Calculated bulk modulus and mean nearest-neighbour distance of crystals that contain hydrogen

The table lists the bulk modulus and mean nearest-neighbour distance of 17 crystals that contain hydrogen, as calculated at the PET-OMAD-S level with UPET. Unlike the other quantities, the mean atomic mass follows from the composition alone and was not obtained from the calculations.

| crystal | structure | mean atomic mass (u) | bulk modulus (GPa) | mean nearest-neighbour distance (Å) |
|---|---|---|---|---|
| MgZrH6 | R-3m | 15.20 | 95.1 | 1.9552 |
| NaHF2 | R-3m | 15.50 | 31.2 | 1.4382 |
| Li4HCl3 | Pm-3m | 16.89 | 35.0 | 2.4677 |
| K4H3F | Pm-3m | 22.30 | 16.5 | 2.7534 |
| LiNi3H4 | Pm-3m | 23.38 | 178.1 | 1.8267 |
| CaAlSiH | P3m1 | 24.04 | 55.2 | 2.0887 |
| Na4HCl3 | Pm-3m | 24.91 | 25.6 | 2.7544 |
| Mg2WMoH4O10 | P1 | 27.36 | 55.2 | 1.5404 |
| K4H3Br | Pm-3m | 29.91 | 15.6 | 3.0404 |
| Sr2RuH6 | Fm-3m | 31.37 | 48.4 | 1.9248 |
| CsK3H4 | Pm-3m | 31.78 | 7.9 | 2.9143 |
| K4HCl3 | Pm-3m | 32.97 | 17.2 | 3.0812 |
| SrHCl | P4/nmm | 41.36 | 41.9 | 2.6504 |
| Ba2SrAl3Si3H3 | R3 | 44.21 | 50.5 | 2.1319 |
| HfH2 | I4/mmm | 60.17 | 154.7 | 2.0305 |
| BaScGeH | P-6m2 | 63.98 | 46.5 | 2.5132 |
| SrGaSnH | P3m1 | 69.27 | 42.0 | 2.1766 |

The bulk modulus ranges from 7.9 GPa for CsK3H4 to 178.1 GPa for LiNi3H4. Where the bulk modulus is higher, the mean nearest-neighbour distance is mostly smaller. CaAlSiH goes against this: its bulk modulus is higher than that of NaHF2 (55.2 GPa against 31.2 GPa), yet its mean nearest-neighbour distance is larger (2.0887 Å against 1.4382 Å). A mean bulk modulus of 14.3 GPa is obtained for the 4 crystals that contain potassium, compared with 66.1 GPa for the rest.